## Crystals of two elements compared by volume per atom, density and minimum direct gap

Using SIESTA with PBE+D3, we calculated the volume per atom, density and minimum direct gap of 17 crystals of two elements. Here are the numbers. The mean atomic mass column is derived from the formula alone and is not part of the computed results.

<table>
<tr><th>crystal</th><th>structure</th><th>mean atomic mass (u)</th><th>volume per atom (Å³)</th><th>density (g/cm³)</th><th>minimum direct gap (eV)</th></tr>
<tr><td>CuI</td><td>wurtzite</td><td>95</td><td>28.0</td><td>5.654</td><td>1.6</td></tr>
<tr><td>CuI</td><td>zinc blende</td><td>95</td><td>28.2</td><td>5.604</td><td>1.6</td></tr>
<tr><td>MgTe</td><td>zinc blende</td><td>76</td><td>33.7</td><td>3.738</td><td>2.6</td></tr>
<tr><td>GaSe</td><td>P6_3mc</td><td>74</td><td>25.8</td><td>4.787</td><td>0.7</td></tr>
<tr><td>BeTe</td><td>wurtzite</td><td>68</td><td>22.3</td><td>5.088</td><td>3.4</td></tr>
<tr><td>MgBr2</td><td>CdI2 type</td><td>61</td><td>26.9</td><td>3.790</td><td>4.4</td></tr>
<tr><td>SnS2</td><td>CdI2 type</td><td>61</td><td>23.6</td><td>4.290</td><td>1.5</td></tr>
<tr><td>KBr</td><td>rock salt</td><td>60</td><td>36.7</td><td>2.692</td><td>4.5</td></tr>
<tr><td>BaO2</td><td>I4/mmm</td><td>56</td><td>16.9</td><td>5.542</td><td>2.4</td></tr>
<tr><td>In2O3</td><td>R-3c</td><td>56</td><td>13.3</td><td>6.914</td><td>0.9</td></tr>
<tr><td>MgSe</td><td>rock salt</td><td>52</td><td>20.7</td><td>4.136</td><td>2.6</td></tr>
<tr><td>GaS</td><td>P6_3mc</td><td>51</td><td>22.3</td><td>3.798</td><td>1.6</td></tr>
<tr><td>GaP</td><td>zinc blende</td><td>50</td><td>20.8</td><td>4.019</td><td>1.8</td></tr>
<tr><td>Ga2S3</td><td>Cc</td><td>47</td><td>21.8</td><td>3.597</td><td>1.7</td></tr>
<tr><td>As2O5</td><td>Fdd2</td><td>33</td><td>15.2</td><td>3.595</td><td>1.8</td></tr>
<tr><td>CaO</td><td>rock salt</td><td>28</td><td>13.9</td><td>3.358</td><td>4.0</td></tr>
<tr><td>LiCl</td><td>rock salt</td><td>21</td><td>16.7</td><td>2.113</td><td>6.5</td></tr>
</table>

For the volume per atom, the range runs from 13.3 Å³ for In2O3 up to 36.7 Å³ for KBr. As a rule of thumb for this table, the higher the mean atomic mass, the larger the volume per atom, although the trend is not strict. One exception is In2O3 compared with Ga2S3: In2O3 has the higher mean atomic mass of the two (56 u against 47 u), yet its volume per atom is smaller (13.3 Å³ against 21.8 Å³). With mean atomic masses of 61 u and 60 u, SnS2 and KBr are almost level, but the volume per atom separates them clearly: 23.6 Å³ against 36.7 Å³.